### Vanadium-doped crystals: substitution energy and change in volume per atom

The substitution energy and change in volume per atom given here for 8 vanadium-doped crystals are computed values. They come from PET-MAD-S 1.6 calculations carried out with UPET.

| crystal | crystal structure | defect | substitution energy (eV) | change in volume (%) |
|---|---|---|---|---|
| HfTi2TaSi8 | Pm | V-doped, cell of 24 atoms | 0.91 | −1.09 |
| TaSiC2 | P3m1 | V-doped, cell of 36 atoms | −0.25 | 0.31 |
| TiAg | P4/nmm | V-doped, cell of 32 atoms | 0.53 | −0.63 |
| WSi2 | I4/mmm | V-doped, +2% biaxial strain in the (001) plane, cell of 27 atoms | −0.31 | −0.49 |
| Ta2C | CdI2 type | V-doped, cell of 27 atoms | 0.42 | −1.05 |
| TiW7 | P2/m | V-doped, cell of 32 atoms | 0.08 | −0.48 |
| WSi4C5 | R3m | V-doped, cell of 40 atoms | −1.05 | −0.28 |
| HfNbO4 | P-4m2 | V-doped, cell of 24 atoms | 3.87 | −1.71 |

The substitution energy of V-doped HfNbO4 is the highest in this set, at 3.87 eV. At the other end, V-doped WSi4C5 has a substitution energy of −1.05 eV. There is an inverse tendency between change in volume per atom and substitution energy. Crystals with a larger change in volume per atom mostly show a lower substitution energy. Compare V-doped TaSiC2 with V-doped WSi2. The change in volume per atom is 0.31 % for V-doped TaSiC2 and −0.49 % for V-doped WSi2. The substitution energy, however, is −0.25 eV for V-doped TaSiC2 and −0.31 eV for V-doped WSi2, so that of V-doped TaSiC2 is higher. 3 crystals in the table contain tungsten. Their mean substitution energy is −0.43 eV. The remaining crystals average 1.10 eV. Only neutral defects are included. Their energies assume that atoms are exchanged with the pure elements.